Here are the entropy at 298 K and elastic constant C44 of 9 crystals with the Heusler structure. None of these values is taken from experiment: each comes from my own PBEsol calculation in VASP.

| crystal | entropy at 298 K (J/(K·mol of atoms)) | C44 (GPa) |
|---|---|---|
| YInCu2 | 40.1 | 50.5 |
| LiZnCu2 | 31.6 | 76.7 |
| LuInPd2 | 44.1 | 59.1 |
| NbGaFe2 | 25.5 | 131.8 |
| LuPd2Sn | 46.0 | 48.7 |
| Al2NiRu | 24.2 | 124.0 |
| Zn2AgAu | 44.4 | 64.4 |
| LiAlCu2 | 28.0 | 86.5 |
| HfNi2Sn | 39.2 | 83.2 |

The elastic constant C44 and the entropy at 298 K tend to move in opposite directions: where the elastic constant C44 is higher, the entropy at 298 K is mostly lower. The tendency does not hold for Zn2AgAu and YInCu2: although the elastic constant C44 of Zn2AgAu (64.4 GPa) is higher than that of YInCu2 (50.5 GPa), the entropy at 298 K of Zn2AgAu (44.4 J/(K·mol of atoms)) is higher than that of YInCu2 (40.1 J/(K·mol of atoms)). Among these crystals, the elastic constant C44 of NbGaFe2 is highest, at 131.8 GPa, while that of LuPd2Sn is lowest, at 48.7 GPa.